**The band gap and surface energy of films with (11-20) faces**

Each of the 13 films with (11-20) faces below appears with its band gap and surface energy. The values come from calculations with r2SCAN in VASP.

```
crystal          crystal structure    film  band gap (eV)  surface energy (J/m²)
HgSe(11-20)               wurtzite   8.9 Å            1.1                    0.1
CdHgTeS(11-20)                P3m1   4.4 Å            2.1                    0.1
ZnCd4Te5(11-20)                R3m   4.5 Å            2.4                    0.2
Cd2TeS(11-20)                  R3m   8.7 Å            1.8                    0.3
MgPbTeSe(11-20)                R3m   6.4 Å            1.0                    0.5
PdTeSe(11-20)                 P3m1   7.9 Å            0.0                    0.7
Ca3SeS2(11-20)               P-6m2   4.0 Å            3.3                    0.7
Ga2AsP(11-20)                  R3m   5.9 Å            0.6                    0.8
MgZn2N2(11-20)               P-3m1   6.6 Å            1.0                    1.4
HfP(11-20)                P6_3/mmc   7.3 Å            0.0                    1.8
V2Ru3Ge2(11-20)                R3m  10.4 Å            0.0                    2.3
HfBe2(11-20)                P6/mmm  11.3 Å            0.0                    2.8
Nb2C(11-20)              CdI2 type   4.7 Å            0.0                    3.1
```

A mean surface energy of 0.4 J/m² characterizes the 5 crystals that contain tellurium, while the remaining crystals average 1.6 J/m². The surface energy and the band gap mostly move in opposite directions in this table.

Ca3SeS2(11-20) and HgSe(11-20) run against this trend: Ca3SeS2(11-20) has the higher surface energy (0.7 J/m² against 0.1 J/m²), yet its band gap is larger, 3.3 eV against 1.1 eV. A further exception involves MgZn2N2(11-20) and PdTeSe(11-20). The surface energy of MgZn2N2(11-20) is higher than that of PdTeSe(11-20) (1.4 J/m² versus 0.7 J/m²), but the band gap of MgZn2N2(11-20), at 1.0 eV, is larger than the 0.0 eV of PdTeSe(11-20).